# Calculated surface energy, mean nearest-neighbour distance, net spin moment per atom and work function of films that contain platinum

For 6 films that contain platinum, the surface energy, mean nearest-neighbour distance, net spin moment per atom and work function were calculated with r2SCAN, using the unnamed plane-wave code, and are collected in the table.

```
crystal,crystal structure,film,surface energy (J/m²),mean nearest-neighbour distance (Å),net moment per atom (μB),work function (eV)
GdPt3(111),Cu3Au type,9.4 Å,1.6,2.855,1.78,4.212
MnPt3(111),Cu3Au type,6.8 Å,1.8,2.738,1.24,5.157
VPt3(111),Cu3Au type,13.6 Å,1.9,2.688,0.29,5.182
Fe3Pt(311),Cu3Au type,5.5 Å,2.3,2.518,2.44,4.344
Co3Ni2Pt(001),I4_1/amd,15.8 Å,2.6,2.485,1.29,4.588
Ni4PdPt2(11-20),R3m,4.0 Å,2.1,2.450,0.76,4.581
```

The net spin moment per atom ranges from 0.29 μB for VPt3(111) to 2.44 μB for Fe3Pt(311). Where the net spin moment per atom is larger, the work function is usually smaller. One exception is given by MnPt3(111) and Ni4PdPt2(11-20), with values of net spin moment per atom of 1.24 μB and 0.76 μB and values of work function of 5.157 eV and 4.581 eV. Here the crystal with the larger net spin moment per atom, MnPt3(111), has the larger work function.